Calculations with PBEsol in VASP were carried out for 7 point defects in crystals that contain selenium, and the resulting maximum gap near the Fermi level and change in volume per atom are collected below.

| crystal | crystal structure | defect | max. gap near the Fermi level (eV) | change in volume (%) |
|---|---|---|---|---|
| Pb2TeSe | R-3m | Cd-doped, cell of 28 atoms | 0.648 | −1.433 |
| ZnCd2SeS2 | Imm2 | Br-doped, cell of 30 atoms | 1.015 | 2.201 |
| ZnCd3Se2S2 | P3m1 | Ag-doped, cell of 32 atoms | 0.671 | 0.363 |
| SiSeS | P1 | 12.5% P | 1.628 | −1.739 |
| Pb5Se2S3 | R-3m | 20% Ag | 0.394 | −7.834 |
| Zn6TeSeS4 | P3m1 | Au-doped, cell of 36 atoms | 0.387 | 0.325 |
| CdSe | zinc blende | Sb-doped, cell of 32 atoms | 0.240 | 1.130 |

For the crystals listed, the maximum gap near the Fermi level shows no clear dependence on the change in volume per atom. At the ends of the range of the change in volume per atom stand Br-doped ZnCd2SeS2 (2.201 %) and Pb5Se2S3 with 20% Ag (−7.834 %).